### A table of minimum direct gaps for crystals that contain calcium

We calculated the minimum direct gaps for 7 crystals that contain calcium, using HSE03 in the unnamed code, and collected the results in the table that follows. The starting point is a set of structures relaxed with r2SCAN, a different method from the one behind these results. The mean atomic mass is just the formula worked out, not something the calculations produce.

| crystal | structure | mean atomic mass (u) | minimum direct gap (eV) |
|---|---|---|---|
| SrCaTi2O6 | Cmmm | 32 | 3.44 |
| CaZnO2 | R-3m | 34 | 3.70 |
| BaCaTi2O6 | Fm-3m | 37 | 3.06 |
| Ca2ZrHfO6 | P4/mmm | 45 | 5.18 |
| BaCaZr2O6 | Fm-3m | 46 | 4.53 |
| Sr2CaHf3O9 | P4/mmm | 60 | 5.41 |
| BaCaHf2O6 | Fm-3m | 63 | 4.99 |

Of all the crystals here, the minimum direct gap is largest for Sr2CaHf3O9 (5.41 eV) and smallest for BaCaTi2O6 (3.06 eV). There is a tendency here: where the minimum direct gap is larger, the mean atomic mass is usually higher too.

The tendency does not hold for every pair. SrCaTi2O6 has the larger minimum direct gap (3.44 eV against 3.06 eV for BaCaTi2O6), yet its mean atomic mass of 32 u is lower than that of BaCaTi2O6, at 37 u. Averaged over the 3 crystals that contain hafnium, the minimum direct gap is 5.19 eV. For the remaining ones it is 3.68 eV.